**Minimum direct gap, mean nearest-neighbour distance and formation energy for crystals of two elements**

The table below lists the minimum direct gap, mean nearest-neighbour distance and formation energy of 12 crystals of two elements, calculated with PBE in CP2K 2026.2.

| crystal | structure | minimum direct gap (eV) | mean nearest-neighbour distance (Å) | formation energy (eV/atom) |
|---|---|---|---|---|
| SiO2 | P1 | 6.244 | 1.6280 | -2.67 |
| CO2 | P6_422 | 6.110 | 1.4021 | -0.52 |
| HfO2 | C2/m | 5.281 | 1.9864 | -3.57 |
| ZrO2 | C2/m | 4.599 | 2.0196 | -3.37 |
| TiO2 | P3_121 | 3.357 | 1.8207 | -2.98 |
| TiO2 | I4_1/amd | 2.399 | 1.9480 | -3.03 |
| BAs | wurtzite | 2.120 | 2.0823 | 0.01 |
| BaO | rock salt | 2.088 | 2.8003 | -2.49 |
| BSb | wurtzite | 1.355 | 2.2849 | 0.42 |
| Si5Ge2 | R3m | 0.910 | 2.3869 | 0.02 |
| Si11Ge | C2 | 0.755 | 2.3687 | 0.01 |
| ZrSe2 | P4_2/nmc | 0.514 | 2.7067 | -1.11 |

- At 6.244 eV, the minimum direct gap of SiO2 is the largest in the table, while ZrSe2 has the smallest, 0.514 eV.
- Crystals with a larger minimum direct gap mostly have a smaller mean nearest-neighbour distance.
- This does not hold for BaO and Si11Ge. The minimum direct gap of BaO is larger (2.088 eV against 0.755 eV), while its mean nearest-neighbour distance is larger (2.8003 Å against 2.3687 Å).
- A mean minimum direct gap of 4.297 eV holds for the 7 crystals that contain oxygen, against 1.131 eV for all others.